## Crystals of four elements and their calculated band gap, density and volume per atom

Calculated values of the band gap, density and volume per atom are reported for 11 crystals of four elements. CP2K was used throughout, with LDA as the method. The values of the mean atomic mass follow from the formula of each crystal and are not computed quantities.

| crystal | structure | band gap (eV) | density (g/cm³) | mean atomic mass (u) | volume per atom (Å³) |
|---|---|---|---|---|---|
| Si4Ge3Sn4C5 | P3m1 | 0.000 | 5.5 | 54.07 | 16.36 |
| ZnHgTeS | Pmm2 | 0.000 | 6.9 | 106.41 | 25.75 |
| CdAg2SnTe4 | I-42m | 0.000 | 6.2 | 119.66 | 32.26 |
| InSb3Te5Se | Cm | 0.000 | 6.6 | 119.71 | 30.12 |
| SnAs2Te2Se2 | R3m | 0.000 | 6.4 | 97.39 | 25.18 |
| LaBiS2O | P4/nmm | 0.728 | 6.5 | 85.60 | 21.92 |
| YSc3In3N7 | R3m | 0.914 | 6.6 | 47.59 | 11.95 |
| Al3InAsP3 | R3m | 1.208 | 3.5 | 45.45 | 21.74 |
| ZrTiSn2O6 | I4mm | 1.390 | 6.1 | 47.25 | 12.96 |
| ScAlIn2O6 | Cm | 2.228 | 5.7 | 39.76 | 11.56 |
| CaSiSnO5 | C2/c | 3.693 | 4.7 | 33.36 | 11.80 |

In most cases, the density is higher where the mean atomic mass is higher. An exception is found for CdAg2SnTe4 and YSc3In3N7. The mean atomic mass of CdAg2SnTe4 is higher (119.66 u against 47.59 u), yet its density is lower (6.2 g/cm³ against 6.6 g/cm³). Despite its heavier atoms, CdAg2SnTe4 is less dense than YSc3In3N7 because its atoms take up more room, with a volume per atom of 32.26 Å³ against 11.95 Å³. As the density is the mean atomic mass divided by the volume per atom, this fully accounts for the result. Averaged over the 4 crystals that contain tellurium, the density is 6.5 g/cm³. For the rest of the table, the average is 5.5 g/cm³. The highest density in the table is found for ZnHgTeS (6.9 g/cm³), and the lowest for Al3InAsP3 (3.5 g/cm³). With LDA, the calculated volumes typically fall short of the measured ones by a small amount, which leads to slightly overestimated densities.